## Summary of mean nearest-neighbour distance and density of states near the Fermi level for films that contain tin

Calculations with PBE in VASP were carried out for 20 films that contain tin, and the resulting mean nearest-neighbour distance and density of states near the Fermi level are collected below.

| crystal | crystal structure | film | mean nearest-neighbour distance (Å) | DOS within 0.2 eV of the Fermi level (states/eV per atom) |
|---|---|---|---|---|
| La9InSn2(111) | – | 9 Å, Sn at the surface | 3.432 | 1.33 |
| In2Sn(001) | – | 14 Å, Sn at the surface | 3.334 | 0.55 |
| CaSn(100) | Cmcm | 9.6 Å | 3.078 | 0.75 |
| SnSb(11-20) | – | 9 Å, Sn at the surface | 2.945 | 0.53 |
| InAuSn(110) | I4mm | 9.3 Å | 2.859 | 0.51 |
| AlGaSn(001) | – | 9 Å, Sn at the surface | 2.827 | 0.51 |
| CuAg2Sn(100) | Pmn2_1 | 9.5 Å | 2.819 | 0.25 |
| AuSn2(100) | Pbca | 7.1 Å | 2.765 | 0.47 |
| AuPdSn2(10-10) | P-3m1 | 14.7 Å | 2.760 | 0.43 |
| AgPdSn2(010) | – | 8 Å, Ag at the surface | 2.737 | 0.43 |
| CoSn2(101) | I4/mcm | 10.4 Å | 2.638 | 0.80 |
| NiAuSn2(11-20) | P-3m1 | 12.5 Å | 2.627 | 0.60 |
| CuAgAuSn(10-10) | – | 8 Å, Ag at the surface | 2.627 | 0.34 |
| Cu4SnSb(001) | – | 12 Å, Sn at the surface | 2.617 | 0.36 |
| Ga3Sn(010) | Cm | 5.2 Å | 2.607 | 0.61 |
| MgNi2Sn(110) | Heusler | 8.7 Å | 2.603 | 0.58 |
| Ni3Sn2Sb2(001) | C2/m | 5.2 Å | 2.597 | 0.63 |
| Fe3Sn2Sb4(010) | – | 10 Å, Sn at the surface | 2.552 | 0.92 |
| ZnCuSn(110) | Fmmm | 4.5 Å | 2.539 | 0.57 |
| AlNi3CuSn(001) | – | 13 Å, Al at the surface | 2.485 | 0.54 |

The largest mean nearest-neighbour distance in the table is found for La9InSn2(111) (3.432 Å), the smallest for AlNi3CuSn(001) (2.485 Å). The mean nearest-neighbour distance and the density of states near the Fermi level do not appear to be related in any clear way here. CoSn2(101) and Cu4SnSb(001) have nearly the same mean nearest-neighbour distance (2.638 Å and 2.617 Å) but clearly different values of the density of states near the Fermi level (0.80 states/eV per atom and 0.36 states/eV per atom).